Using PBEsol calculations run in the unnamed code, the basal-plane phonon-limited resistivity at 300 K, formation energy and electron mean free path at 300 K were determined for 15 crystals of two elements. The results are shown below.

| crystal | basal-plane phonon-limited resistivity at 300 K (μΩ cm) | formation energy (eV/atom) | electron mean free path at 300 K (nm) |
|---|---|---|---|
| AgPd (R-3m) | 3.14 | -0.05 | 43.0 |
| AuPd (R-3m) | 3.94 | -0.06 | 33.4 |
| InAg5 (P-62m) | 5.31 | -0.05 | 25.0 |
| InCu5 (P-62m) | 4.85 | 0.02 | 20.6 |
| TaIr3 (P6_3/mmc) | 10.11 | -0.68 | 17.3 |
| InPd5 (P-62m) | 9.28 | -0.31 | 14.7 |
| InAu2 (I4/mmm) | 7.79 | -0.16 | 12.5 |
| Au2Sn (I4/mmm) | 10.32 | -0.12 | 10.5 |
| TaPd3 (P6_3/mmc) | 20.66 | -0.49 | 10.3 |
| TaPt (P4/nmm) | 12.70 | -0.62 | 8.6 |
| TaPd (P4/nmm) | 13.26 | -0.38 | 8.5 |
| TaNi (P4/nmm) | 13.10 | -0.26 | 8.2 |
| TaNi3 (P6_3/mmc) | 28.69 | -0.37 | 7.6 |
| Y3O (P6_322) | 126.89 | -1.46 | 1.9 |
| Sc3O (P6_322) | 162.73 | -1.52 | 1.7 |

The two ends of the range in electron mean free path at 300 K are marked by AgPd, with 43.0 nm, and by Sc3O, with 1.7 nm. The basal-plane phonon-limited resistivity at 300 K and the electron mean free path at 300 K broadly move in opposite directions. Where the basal-plane phonon-limited resistivity at 300 K is higher, the electron mean free path at 300 K is usually shorter. A counterexample is provided by TaIr3, whose basal-plane phonon-limited resistivity at 300 K of 10.11 μΩ cm is higher than the 7.79 μΩ cm of InAu2, while its electron mean free path at 300 K of 17.3 nm is longer than that of InAu2, which is 12.5 nm. For TaNi 8.2 nm, TaPd 8.5 nm, TaPt 8.6 nm, each step down the group of the varying element raises the electron mean free path at 300 K. Taking the 5 crystals that contain palladium as one group, their mean electron mean free path at 300 K comes to 22.0 nm, against 11.4 nm for all other crystals in the table.